## Computed band gap and volume per atom of crystals that contain selenium

Calculations with PBE in VASP supplied the band gap and volume per atom shown here for 8 crystals that contain selenium. The mean atomic mass needs no calculation beyond the formula itself.

<table>
<tr><th>crystal</th><th>structure</th><th>mean atomic mass (u)</th><th>band gap (eV)</th><th>volume per atom (Å³)</th></tr>
<tr><td>Ge2BiSbTe4Se</td><td>Cm</td><td>118</td><td>0.161</td><td>32.3</td></tr>
<tr><td>GeBiSbSe4</td><td>I-4m2</td><td>103</td><td>0.000</td><td>27.4</td></tr>
<tr><td>Ta2Se5</td><td>Pmm2</td><td>108</td><td>0.000</td><td>26.6</td></tr>
<tr><td>Ti2SnPbSe6</td><td>P4/mmm</td><td>90</td><td>0.000</td><td>25.0</td></tr>
<tr><td>Na2ReSe4</td><td>P-62m</td><td>78</td><td>0.000</td><td>23.2</td></tr>
<tr><td>PdTeSe</td><td>P3m1</td><td>104</td><td>0.000</td><td>22.7</td></tr>
<tr><td>TiSe</td><td>WC type</td><td>63</td><td>0.000</td><td>17.3</td></tr>
<tr><td>FeAgSeO</td><td>R3m</td><td>65</td><td>0.000</td><td>15.2</td></tr>
</table>

As a rule, though not always, the entries with a higher mean atomic mass also show a larger volume per atom. PdTeSe and Ti2SnPbSe6 run against this tendency: PdTeSe has the higher mean atomic mass of the two (104 u against 90 u), yet its volume per atom is smaller (22.7 Å³ against 25.0 Å³). Values of volume per atom range from 15.2 Å³ for FeAgSeO up to 32.3 Å³ for Ge2BiSbTe4Se. Band gaps calculated with PBE are usually smaller than measured ones. Slightly larger volumes than measured, and so slightly lower densities, are usual for PBE.